**Mean nearest-neighbour distances across a set of crystals of space group P3m1**

For 11 crystals of space group P3m1 we list here the mean nearest-neighbour distances, which were obtained from calculations with revPBE, carried out in VASP. Unlike the other columns, the mean atomic mass requires no calculation of this kind, since it is fixed by the formula alone.

| crystal | mean nearest-neighbour distance (Å) | mean atomic mass (u) |
|---|---|---|
| GePb2SeS2 | 2.845 | 105.0 |
| Zn5PbS6 | 2.419 | 60.5 |
| Zn5HgS6 | 2.392 | 60.0 |
| Mg4Te2SeS | 2.641 | 57.9 |
| Zn5CdS6 | 2.391 | 52.6 |
| SiGe | 2.425 | 50.4 |
| InBP2 | 2.152 | 46.9 |
| Si2Ge | 2.406 | 42.9 |
| VFeC | 1.965 | 39.6 |
| Si3Ge | 2.396 | 39.2 |
| InBN2 | 1.722 | 38.4 |

The mean nearest-neighbour distances range from 1.722 Å for InBN2 up to 2.845 Å for GePb2SeS2. A tendency can be seen between the two properties, in that a higher mean atomic mass usually comes with a larger mean nearest-neighbour distance.

A departure from this tendency is seen for Zn5HgS6 and SiGe. Of the two, Zn5HgS6 has the higher mean atomic mass, 60.0 u compared with 50.4 u, whereas its mean nearest-neighbour distance, 2.392 Å, is smaller than the 2.425 Å of SiGe. The tendency is broken as well by Zn5CdS6 and Si2Ge. Of the two, Zn5CdS6 has the higher mean atomic mass (52.6 u against 42.9 u), whereas its mean nearest-neighbour distance is smaller: 2.391 Å for Zn5CdS6 and 2.406 Å for Si2Ge.